**Comparing crystals that contain copper by density of states near the Fermi level, mean nearest-neighbour distance and Fermi velocity**

In this example, GPAW 26.7.0 and revPBE were used to calculate the density of states near the Fermi level, mean nearest-neighbour distance and Fermi velocity for 14 crystals that contain copper, and the results are collected in the table below.

```
crystal            DOS within 0.2 eV of the Fermi level (states/eV per atom)  mean nearest-neighbour distance (Å)  mean Fermi velocity (×10⁵ m/s)
ZrCu (CsCl type)                                                        1.23                                 2.85                           3.018
CuAuPtSn (F-43m)                                                        0.42                                 2.82                           8.518
TaCu (R-3m)                                                             0.77                                 2.81                           5.257
Cu2AgSn (F-43m)                                                         0.23                                 2.80                          11.399
TiTaCu2 (Heusler)                                                       1.19                                 2.70                           1.965
TiCu2Ag (F-43m)                                                         0.90                                 2.69                           2.991
CuIr (R-3m)                                                             1.24                                 2.67                           3.471
AlCu2Ag (F-43m)                                                         0.28                                 2.66                          12.267
Ni2CuSn (F-43m)                                                         0.59                                 2.61                           5.851
Cu2Pt (P-3m1)                                                           0.38                                 2.61                           7.926
Al2Cu (CdI2 type)                                                       0.28                                 2.60                           9.556
NiCu2Ag (F-43m)                                                         0.48                                 2.60                           5.566
CuRu (P4/mmm)                                                           1.46                                 2.57                           3.545
ZnCu2 (I4/mmm)                                                          0.30                                 2.56                          10.787
```

Looking down the column, AlCu2Ag has the highest Fermi velocity in the table (12.267 ×10⁵ m/s), while TiTaCu2 has the lowest (1.965 ×10⁵ m/s). One trend stands out: when the Fermi velocity is higher, the density of states near the Fermi level is in most cases lower. Exceptions do occur, such as CuRu compared with TiTaCu2. With 3.545 ×10⁵ m/s against 1.965 ×10⁵ m/s, CuRu has the higher Fermi velocity, but its density of states near the Fermi level (1.46 states/eV per atom) is higher than that of TiTaCu2 (1.19 states/eV per atom).